## Worked example: effective electron mass, mean nearest-neighbour distance and electronic permittivity of crystals that contain magnesium

For this exercise we take 12 crystals that contain magnesium and tabulate their effective electron mass, mean nearest-neighbour distance and electronic permittivity. Every value was calculated with r2SCAN, using the unnamed code.

| crystal | electron mass (mₑ) | mean nearest-neighbour distance (Å) | electronic relative permittivity |
|---|---|---|---|
| Mg2ZnC3N6 (C2/m) | 0.951 | 1.47 | 3.601 |
| Mg4Si2GeSnN8 (P1) | 0.315 | 1.86 | 4.553 |
| Mg5Zn2O7 (C2/m) | 0.336 | 2.09 | 3.433 |
| MgZnO2 (R-3m) | 0.313 | 2.11 | 3.708 |
| CaMg5N4 (C2) | 0.203 | 2.11 | 5.669 |
| La2MgHfO6 (R-3) | 2.555 | 2.13 | 4.388 |
| MgCu2SiSe2S2 (Fmm2) | 0.230 | 2.26 | 6.589 |
| Mg2Ge2As3P (C2) | 0.131 | 2.43 | 9.576 |
| MgGa2TeSe3 (P1) | 0.209 | 2.48 | 6.298 |
| MgCd2Se2S (I-4m2) | 0.168 | 2.56 | 5.276 |
| Mg2AlAuTe4 (I-42m) | 0.151 | 2.69 | 6.997 |
| NaMg2AlTe4 (I-42m) | 0.207 | 2.72 | 5.014 |

The electronic permittivity and the effective electron mass broadly move in opposite directions: the crystals with a higher electronic permittivity are, for the most part, those with a smaller effective electron mass. Compare MgCu2SiSe2S2 with MgCd2Se2S: MgCu2SiSe2S2 has the higher electronic permittivity, 6.589 as against 5.276, and yet its effective electron mass (0.230 mₑ) is larger than that of MgCd2Se2S (0.168 mₑ). Likewise, La2MgHfO6 has a higher electronic permittivity than Mg5Zn2O7 (4.388 and 3.433 respectively), while its effective electron mass is larger (2.555 mₑ and 0.336 mₑ). At one end of the range of effective electron masses stands La2MgHfO6, with 2.555 mₑ. At the other end is Mg2Ge2As3P, with 0.131 mₑ.